Computed values of density, volume per atom and Fermi velocity: crystals that contain indium

The table lists density, volume per atom and Fermi velocity for 7 crystals that contain indium, calculated with PBEsol in GPAW. The mean atomic mass derives from the composition alone and was not part of the calculations.

| crystal | structure | density (g/cm³) | volume per atom (Å³) | mean Fermi velocity (×10⁵ m/s) | mean atomic mass (u) |
|---|---|---|---|---|---|
| InAuSn2 | P-3m1 | 8.9 | 25.54 | 9.323 | 137.3 |
| InAgSn | Imm2 | 8.5 | 22.34 | 11.132 | 113.8 |
| InCd3 | Immm | 8.4 | 22.28 | 12.594 | 113.0 |
| InCuSn2 | P-3m1 | 7.5 | 23.07 | 9.274 | 103.9 |
| In2CuAg | Pmm2 | 9.0 | 18.59 | 9.678 | 100.3 |
| InNi3 | Cu3Au type | 9.7 | 12.47 | 2.340 | 72.7 |
| InBAs2 | P3m1 | 5.7 | 20.16 | 4.252 | 68.9 |

The largest volume per atom in the table belongs to InAuSn2 (25.54 Å³), the smallest volume per atom to InNi3 (12.47 Å³). Crystals with a larger volume per atom tend to have a higher mean atomic mass. The tendency does not hold in every case. Compare InCuSn2 and InAgSn: the former has the larger volume per atom (23.07 Å³ against 22.34 Å³), but its mean atomic mass is lower (103.9 u against 113.8 u). Mean volume per atom: 23.65 Å³ for the 3 crystals that contain tin, 18.38 Å³ for the rest.